The values in the table are not measured but calculated: maximum atomic spin moments for 10 crystals of space group Imm2, obtained with r2SCAN in VASP. The crystal structures used here had been relaxed beforehand with PBE+U. The mean atomic mass is not a result of the calculations. It follows directly from the chemical formula.

```
crystal,mean atomic mass (u),max. spin moment of an atom (μB)
NaMn2TlF7,42.7,4.49
Ni4Sn2As2O13,39.5,1.66
MgCr4FeO8,29.7,3.58
MgV4MnO8,29.4,4.42
Cs2V2Bi2O7,69.1,1.79
BaSrCo4O8,42.0,2.73
FeCoSb2O8,40.5,4.10
KNaFe2F7,27.9,4.17
BaMnIn4O8,55.7,4.59
Cr4FeCoO8,32.2,3.60
```

The maximum atomic spin moment ranges from 1.66 μB for Ni4Sn2As2O13 up to 4.59 μB for BaMnIn4O8. In this table, the maximum atomic spin moment and the mean atomic mass show no clear relation. Of the crystals in the table, 3 contain manganese. Their mean maximum atomic spin moment is 4.50 μB, compared with 3.09 μB for all the others. These results do not settle whether each crystal can be made, and a few of them exist only on paper.